### Data: densities of states near the Fermi level of crystals that contain tellurium

The table lists densities of states near the Fermi level for 11 crystals that contain tellurium, calculated with TPSS in VASP. All crystal structures come from a prior relaxation with PBEsol. Unlike the other values, the mean atomic mass is not computed. It is derived from the formula.

| crystal | mean atomic mass (u) | DOS within 0.2 eV of the Fermi level (states/eV per atom) |
|---|---|---|
| InAuTeSe (R3m) | 129.59 | 0.129 |
| GaAuTeSe (R3m) | 118.32 | 0.180 |
| CsGaTeO (Pmm2) | 86.56 | 0.182 |
| Cd2SnTeSe2 (Immm) | 104.85 | 0.192 |
| CuAuTe (Cmcm) | 129.37 | 0.211 |
| Hg2SnTeSe2 (Immm) | 134.24 | 0.256 |
| Hg2TeS (Ima2) | 140.21 | 0.363 |
| VPtTe4 (P2/m) | 126.07 | 0.492 |
| TaVTe4 (P2/m) | 123.72 | 0.501 |
| Ga2GeTe4 (I-4m2) | 103.21 | 0.520 |
| MnTe (NiAs type) | 91.27 | 0.832 |

For these crystals, mean atomic mass and density of states near the Fermi level are not related in any evident way. Density of states near the Fermi level: maximum 0.832 states/eV per atom (MnTe), minimum 0.129 states/eV per atom (InAuTeSe).